For this part of the report we calculated the density and mean nearest-neighbour distance of 10 crystals of space group P6/mmm using LDA in VASP 6.6.1, and the results are collected in the table. The mean atomic mass in the table is not a calculated result, since it follows directly from the formula.

```
crystal   density (g/cm³)  mean atomic mass (u)  mean nearest-neighbour distance (Å)
LaRu3Ge2             9.62                  97.9                                2.599
Mo                  10.34                  96.0                                2.520
ZrCo6Ge6             9.02                  67.7                                2.408
ScBe5                2.51                  15.0                                2.227
BaC2                 7.31                  53.8                                2.127
TaB2                12.58                  67.5                                1.986
WO3                  6.47                  58.0                                1.897
VB2                  5.33                  24.2                                1.896
TeSeO6               4.73                  37.8                                1.842
WSO6                 5.20                  39.0                                1.750
```

In general, the mean atomic mass and the mean nearest-neighbour distance go up together, although not in every case. This does not hold for WO3 and ScBe5, though: the mean atomic mass of WO3 is higher (58.0 u compared with 15.0 u), yet its mean nearest-neighbour distance is smaller than that of ScBe5 (1.897 Å compared with 2.227 Å). Of all the crystals in the table, LaRu3Ge2 has the largest mean nearest-neighbour distance (2.599 Å) and WSO6 the smallest (1.750 Å).